# Calculated density of states near the Fermi level, maximum atomic spin moment and degree of spin polarisation near the Fermi level of crystals of four elements

We ran LDA calculations in SIESTA for 11 crystals of four elements. The table gives the resulting density of states near the Fermi level, maximum atomic spin moment and degree of spin polarisation near the Fermi level for each of them. Structural relaxation was done in a separate step with PBE, ahead of these calculations.

| crystal | structure | DOS within 0.2 eV of the Fermi level (states/eV per atom) | max. spin moment of an atom (μB) | degree of spin polarisation (%) |
|---|---|---|---|---|
| ZrHfCrN3 | P3m1 | 0.34 | 1.97 | 0.97 |
| Al5CoNi3Ru | Amm2 | 0.57 | 0.18 | 1.31 |
| FeCoNi2B2 | Fmm2 | 0.98 | 1.94 | 35.87 |
| FeAgSnSb | Pmn2_1 | 0.86 | 2.15 | 42.81 |
| Co2Cu4PdPt | P4mm | 0.78 | 1.75 | 53.15 |
| Fe2CoNi3Pd2 | Pmm2 | 0.79 | 3.05 | 63.17 |
| FeNi3Pd3Pt | P-4m2 | 1.32 | 3.17 | 66.30 |
| Ba2VSbO6 | P4/mmm | 0.29 | 1.16 | 71.59 |
| SrCaVO4 | I4mm | 0.33 | 0.67 | 79.03 |
| Sr2HfRuO6 | C2/m | 0.31 | 1.31 | 80.57 |
| BaLiTiH6 | F-43m | 0.70 | 0.75 | 99.94 |

Crystals with a higher density of states near the Fermi level mostly have a larger maximum atomic spin moment as well, though the trend is not strict. Compare Al5CoNi3Ru with Ba2VSbO6: the density of states near the Fermi level is higher for Al5CoNi3Ru (0.57 states/eV per atom against 0.29 states/eV per atom), while the maximum atomic spin moment is smaller (0.18 μB against 1.16 μB). FeCoNi2B2 does not follow the tendency either. Its density of states near the Fermi level of 0.98 states/eV per atom is higher than the 0.79 states/eV per atom of Fe2CoNi3Pd2, while its maximum atomic spin moment of 1.94 μB is smaller than that of Fe2CoNi3Pd2, which is 3.05 μB. FeNi3Pd3Pt stands out with the largest maximum atomic spin moment in the table (3.17 μB), and Al5CoNi3Ru has the smallest maximum atomic spin moment (0.18 μB). The 4 crystals that contain iron have a mean maximum atomic spin moment of 2.58 μB, compared with 1.11 μB for the rest.